The density, mean nearest-neighbour distance and maximum zone-centre phonon frequency without LO shift of crystals of space group P3m1, as calculated

Here are 9 crystals of space group P3m1 with their density, mean nearest-neighbour distance and maximum zone-centre phonon frequency without LO shift, calculated with EAM using LAMMPS. The average atomic mass column needs no calculation beyond the formula itself.

```
crystal   density (g/cm³)  mean nearest-neighbour distance (Å)  mean atomic mass (u)  max. phonon at Γ, no LO shift (cm⁻¹)
TaAl2W                9.9                               2.8717                 104.7                                243.57
Cu3AgPt2             14.2                               2.5944                 114.8                                254.70
TiTaCo               10.2                               2.6681                  95.9                                260.21
Ti2TaCu3              8.5                               2.6870                  77.9                                268.84
Fe2NiCu               8.3                               2.5306                  58.5                                269.79
Fe2NiAg               8.7                               2.5730                  69.6                                271.76
FeNiPt               14.1                               2.5135                 103.2                                275.22
CoNiPd2              10.4                               2.5603                  82.6                                276.53
Co5CuAg2              9.2                               2.5504                  71.7                                304.99
```

- There is a tendency for a higher maximum zone-centre phonon frequency without LO shift to come with a smaller mean nearest-neighbour distance.
- Ti2TaCu3 doesn't follow this. Its maximum zone-centre phonon frequency without LO shift is higher than that of Cu3AgPt2 (268.84 cm⁻¹ against 254.70 cm⁻¹), yet its mean nearest-neighbour distance, 2.6870 Å, is larger than the 2.5944 Å of Cu3AgPt2.
- Of all the crystals here, TaAl2W has the largest mean nearest-neighbour distance (2.8717 Å) and FeNiPt the smallest (2.5135 Å).